The table lists the elastic constant C13 and lattice parameter a of 10 crystals of space group I-42m that contain tellurium, all calculated with MACE-MPA-0 in MACE 0.3.16.

\begin{tabular}{lrr}
\hline
crystal & C13 (GPa) & a (Å) \\
\hline
Mg4TeSe2S & 40 & 6.07 \\
AlNi2AgTe4 & 46 & 6.10 \\
Al4GeSb2Te & 42 & 6.11 \\
AlCu2AgTe4 & 40 & 6.15 \\
Cu3BiTe4 & 36 & 6.16 \\
Mg2GaCuTe4 & 35 & 6.31 \\
Zn2AlAgTe4 & 35 & 6.32 \\
Mn2GaAgTe4 & 33 & 6.37 \\
Mg2ZnHgTe4 & 31 & 6.50 \\
Ca2GaAgTe4 & 27 & 6.82 \\
\hline
\end{tabular}

The elastic constant C13 and the lattice parameter a largely run against each other: a higher elastic constant C13 usually comes with a smaller lattice parameter a. One exception is Al4GeSb2Te, which has a higher elastic constant C13 than Mg4TeSe2S (42 GPa against 40 GPa) but a larger lattice parameter a (6.11 Å against 6.07 Å).